Computed ionisation energy, minimum direct gap and electron affinity of films that contain lithium

For 7 films that contain lithium, ionisation energy, minimum direct gap and electron affinity were calculated with SCAN in VASP. The table sums up what came out. The crystal structures had been relaxed beforehand with PBE.

\begin{tabular}{lrrrrr}
\hline
crystal & crystal structure & film & ionisation energy (eV) & minimum direct gap (eV) & electron affinity (eV) \\
\hline
Li2AgSb(100) & Cmcm & 4.0 Å & 3.06 & 0.417 & 2.7 \\
Li4Cu2Te3(111) & – & 11 Å, Cu at the surface & 5.14 & 1.115 & 4.0 \\
LiBeAs(100) & P4/nmm & 9.4 Å & 4.43 & 1.680 & 3.0 \\
Li2PdH4(101) & I4/mmm & 11.0 Å & 5.72 & 2.229 & 3.6 \\
Li4In2Te3(111) & – & 11 Å, In at the surface & 4.71 & 2.311 & 2.8 \\
Li2ScBiS4(010) & C2/m & 3.8 Å & 6.04 & 3.131 & 2.9 \\
CsLiBr2(100) & P4/nmm & 15.7 Å & 6.26 & 4.938 & 1.4 \\
\hline
\end{tabular}

For minimum direct gap, the range runs from 0.417 eV for Li2AgSb(100) up to 4.938 eV for CsLiBr2(100). In most cases a larger minimum direct gap goes along with a higher ionisation energy. LiBeAs(100) goes against this: its minimum direct gap is larger than that of Li4Cu2Te3(111) (1.680 eV against 1.115 eV), yet its ionisation energy is lower (4.43 eV against 5.14 eV).